Band gaps of crystals of space group P-4m2

Below are calculated values of band gaps for 10 crystals of space group P-4m2. The calculations used LDA in FLEUR MaX-R8.1. The crystal structures had been relaxed with PBEsol before these calculations. Unlike the other columns, the mean atomic mass follows directly from the formula.

```
crystal  mean atomic mass (u)  band gap (eV)
Ga2AsP                     61            0.9
In2BiAs                   128            0.0
AlBP2                      25            0.5
GaAlN2                     31            2.9
Mg3HgS4                    50            1.7
GaBAs2                     58            0.3
In2AsP                     84            0.0
GaInAs2                    84            0.0
Mn3Pt                      90            0.0
Al2AsP                     40            1.1
```

Crystals with a higher mean atomic mass mostly have a smaller band gap. The tendency has exceptions. Mg3HgS4 has a higher mean atomic mass than AlBP2, at 50 u against 25 u. Yet its band gap is larger, at 1.7 eV against 0.5 eV. Al2AsP 1.1 eV, Ga2AsP 0.9 eV, In2AsP 0.0 eV: one element is replaced by the one below it in the same group. The band gap goes down every time.